Computed values of mean nearest-neighbour distance and formation energy for crystals that contain silicon

Values of mean nearest-neighbour distance and formation energy are given for 12 crystals that contain silicon. All were obtained from PBEsol calculations performed with VASP 6.6.1.

```
crystal      structure  mean nearest-neighbour distance (Å)  formation energy (eV/atom)
Ag2HgSi          F-43m                                 2.85                      0.2883
ZrHf4Ta5Si6         P3                                 2.64                     -0.6562
Cu2HgSiTe4        Ama2                                 2.58                     -0.0565
Ti3Pt3Si2Ge        P-6                                 2.50                     -0.9653
Hf6AlSiC4        P-6m2                                 2.35                     -0.9096
CoNiSi2Ge2         R3m                                 2.34                     -0.3517
NiPtSi              Pm                                 2.31                     -0.6532
CoCuSi4           R-3m                                 2.31                     -0.2550
ZrHfSi4N6         P3m1                                 1.96                     -0.8394
Cr2CdSiO6        P-3m1                                 1.87                     -1.6325
SiGeSnO6            P1                                 1.71                     -1.9825
ZrSiGe2O8         P3m1                                 1.70                     -2.3199
```

Ag2HgSi has the highest formation energy in the table, 0.2883 eV/atom. The lowest value, -2.3199 eV/atom, belongs to ZrSiGe2O8. Where the mean nearest-neighbour distance is larger, the formation energy is mostly higher too.

Ti3Pt3Si2Ge and NiPtSi are one exception. Ti3Pt3Si2Ge has the larger mean nearest-neighbour distance of the two, 2.50 Å compared with 2.31 Å, while its formation energy, -0.9653 eV/atom, is lower than that of NiPtSi, -0.6532 eV/atom. For the 3 crystals that contain oxygen, the formation energy averages -1.9783 eV/atom. The remaining crystals average -0.4887 eV/atom. The calculations do not indicate which of these crystals can actually be made, and certain of them have been described only in theory.